# A table of computed mean nearest-neighbour distance and surface energy for films with (010) faces

Using PET-MAD-S 1.6 in UPET, we computed the mean nearest-neighbour distance and surface energy of 10 films with (010) faces. The table summarizes these results.

```
crystal         crystal structure    film  mean nearest-neighbour distance (Å)  surface energy (J/m²)
NiPtSi2(010)               Pmc2_1  17.3 Å                                 2.31                  2.370
BaCl2(010)                   Pnma   9.4 Å                                 3.04                  0.319
Nb2W3(010)                   Fmmm   9.1 Å                                 2.71                  2.964
W2MoSi5Ge(010)               Fmm2  20.4 Å                                 2.55                  2.305
Nb2WMo(010)                  Cmmm   6.8 Å                                 2.74                  2.664
Li2LuBiS4(010)               C2/m   5.8 Å                                 2.53                  0.950
ScInN2(010)                  Pmmn   4.5 Å                                 2.21                  1.083
Pt2SiGe(010)               Pmc2_1  12.0 Å                                 2.40                  1.767
CuAg2Sn(010)               P2_1/m   4.5 Å                                 2.70                  0.801
VW3(010)                     Cmmm  11.1 Å                                 2.64                  3.422
```

The mean nearest-neighbour distance and the surface energy show no clear relation in this table. A similar mean nearest-neighbour distance does not imply a similar surface energy here. Nb2W3(010) and CuAg2Sn(010) have mean nearest-neighbour distances of 2.71 Å and 2.70 Å but surface energies of 2.964 J/m² and 0.801 J/m². We separate the 4 crystals that contain tungsten from the rest. Their mean surface energy is 2.839 J/m², against 1.215 J/m² for the others. Among these crystals, the surface energy is highest for VW3(010) (3.422 J/m²). It is lowest for BaCl2(010) (0.319 J/m²).